# Computed formation energy and density in crystals that contain indium

For this exercise I calculated the formation energy and density of 13 crystals that contain indium with LDA, running VASP, and collected the results in the table below. Unlike the other columns, the mean atomic mass needs no calculation beyond the formula.

| crystal | formation energy (eV/atom) | density (g/cm³) | mean atomic mass (u) |
|---|---|---|---|
| In3Ir (P4_2/mnm) | -0.20 | 10.3 | 134 |
| LaIn3 (Cu3Au type) | -0.54 | 8.0 | 121 |
| La2InRuO6 (Fm-3m) | -2.48 | 7.7 | 59 |
| ScInN2 (R-3m) | -1.14 | 6.7 | 47 |
| Y3InN4 (Pm-3m) | -1.55 | 6.6 | 55 |
| InGaZnO4 (R3m) | -2.00 | 6.5 | 45 |
| Ga2InAsN2 (P3m1) | -0.20 | 6.3 | 60 |
| ScInO3 (R-3) | -2.92 | 5.8 | 42 |
| In2Ge2O7 (C2/m) | -1.98 | 5.8 | 44 |
| Ga2InSb2As (I-4m2) | -0.12 | 5.7 | 95 |
| GaIn3As4 (R3m) | -0.21 | 5.7 | 89 |
| AlGa4In3Sb8 (R3m) | -0.08 | 5.6 | 102 |
| AlIn3As4 (Cc) | -0.26 | 5.3 | 84 |

I see a tendency for mean atomic mass and formation energy to go up together, with some exceptions. Not every pair fits. The formation energy of LaIn3 is lower than that of Ga2InAsN2 (-0.54 eV/atom against -0.20 eV/atom), although the mean atomic mass of LaIn3 is higher (121 u against 60 u). Another pair that breaks the pattern is In3Ir and AlGa4In3Sb8. Of the two, In3Ir has the higher mean atomic mass (134 u against 102 u), but its formation energy of -0.20 eV/atom is lower than the -0.08 eV/atom found for AlGa4In3Sb8. Of all entries, AlGa4In3Sb8 has the highest formation energy, at -0.08 eV/atom, and ScInO3 the lowest, at -2.92 eV/atom. I split the table into the 4 crystals that contain oxygen and the remaining ones. Their mean formation energies are -2.34 eV/atom and -0.48 eV/atom. Keep in mind that LDA tends to give slightly smaller volumes than measured, so the densities here are slightly too high. These results do not show that every crystal here can be made, and a few exist only on paper.